Elastic constant C44 and elastic constant C33, crystals of four elements

9 crystals of four elements. Columns: elastic constant C44 and elastic constant C33. Values calculated with PBE+D3(BJ), run in GPAW.

| crystal | structure | C44 (GPa) | C33 (GPa) |
|---|---|---|---|
| AlBPN | P-6m2 | 9 | 34.10 |
| GaIn3TeSe3 | P3m1 | 9 | 39.28 |
| GaInSeS | P-3m1 | 10 | 40.03 |
| GaIn5Se5S | P3m1 | 11 | 37.23 |
| Li5GaTeN2 | P4/mmm | 12 | 163.27 |
| Sb2TeSeS | R3m | 29 | 48.98 |
| BiSbTe2Se | R3m | 33 | 49.23 |
| BiSbTeSe2 | R3m | 34 | 48.60 |
| Li2Be2CS | P4mm | 45 | 173.83 |

Range of elastic constant C33: from 34.10 GPa for AlBPN to 173.83 GPa for Li2Be2CS. Where the elastic constant C44 is higher, the elastic constant C33 is mostly higher too. BiSbTeSe2 vs Li5GaTeN2: the elastic constant C44 of BiSbTeSe2 is higher (34 GPa vs 12 GPa), its elastic constant C33 lower (48.60 GPa vs 163.27 GPa). Contrary to the trend. Averaged over the 6 crystals that contain selenium, the elastic constant C33 is 43.89 GPa. Over the rest it is 123.73 GPa.

Calculations like these say nothing about whether each crystal can actually be made. Some of them exist only on paper.